## Results for crystals that contain oxygen: effective electron mass and electronic permittivity

For 8 crystals that contain oxygen, the effective electron mass and electronic permittivity were calculated with PBEsol, using VASP 6.6.1, and the results are collected in the table. The mean atomic mass is given for reference and is obtained from the formula alone.

```
crystal    structure  electron mass (mₑ)  electronic relative permittivity  mean atomic mass (u)
TiGeO4         P-4m2                 0.4                             6.417                 30.75
LaIO          P4/nmm                 0.7                             4.926                 93.94
ScGaO3          P3m1                 0.4                             4.644                 32.54
TiSi3O8         Immm                 1.5                             4.583                 21.68
TiO2        P4_12_12                 0.9                             3.226                 26.62
TiSiCO6           P2                 2.5                             3.164                 20.44
Li4SiGeO6         Cm                 0.6                             2.884                 18.71
Si3SnO8         Fmm2                 0.9                             2.140                 27.58
```

No crystal here exceeds TiGeO4 in electronic permittivity, which reaches 6.417, and none falls below Si3SnO8, which comes to 2.140. As a rule, where the mean atomic mass is higher, the electronic permittivity is higher too. Compare Si3SnO8 with TiSi3O8: although Si3SnO8 has the higher mean atomic mass, 27.58 u as opposed to 21.68 u, its electronic permittivity (2.140) is lower than that of TiSi3O8 (4.583). Averaged over the 4 crystals that contain silicon, the electronic permittivity is 3.193, and over the remaining ones it is 4.803.